### Table of band gaps for crystals of space group P3m1

For 12 crystals of space group P3m1 I calculated the band gaps with PBE0@PBE, running the calculations in GPAW 26.7.0. The results are in the table that follows. All structures come from an earlier relaxation with PBEsol. I did not calculate the mean atomic mass. It comes directly from the chemical formula.

| crystal | mean atomic mass (u) | band gap (eV) |
|---|---|---|
| KAgB2H8 | 14.72 | 5.35 |
| Mg3CdS4 | 39.20 | 4.00 |
| BeCd2S3 | 55.00 | 3.30 |
| Al4GaInN6 | 31.38 | 3.28 |
| MgZn5Se6 | 68.75 | 3.20 |
| Al4GaInP6 | 39.86 | 2.48 |
| Cd3SeS2 | 80.05 | 2.40 |
| Zn3TeSe2 | 80.28 | 2.14 |
| Al4GaInAs6 | 61.83 | 2.09 |
| GaBSbP | 58.32 | 1.90 |
| Al4GaInSb6 | 85.25 | 1.55 |
| Cd8Te5S3 | 102.09 | 1.47 |

The band gap ranges from 1.47 eV for Cd8Te5S3 to 5.35 eV for KAgB2H8. As a tendency, the band gap falls as the mean atomic mass rises in this table. Compare Cd3SeS2 with GaBSbP. Although Cd3SeS2 has the higher mean atomic mass, 80.05 u against 58.32 u, its band gap of 2.40 eV is larger than that of GaBSbP, 1.90 eV. For Al4GaInN6 3.28 eV, Al4GaInP6 2.48 eV, Al4GaInAs6 2.09 eV, Al4GaInSb6 1.55 eV, where one element is replaced by the next heavier member of its group, the band gap goes down every time.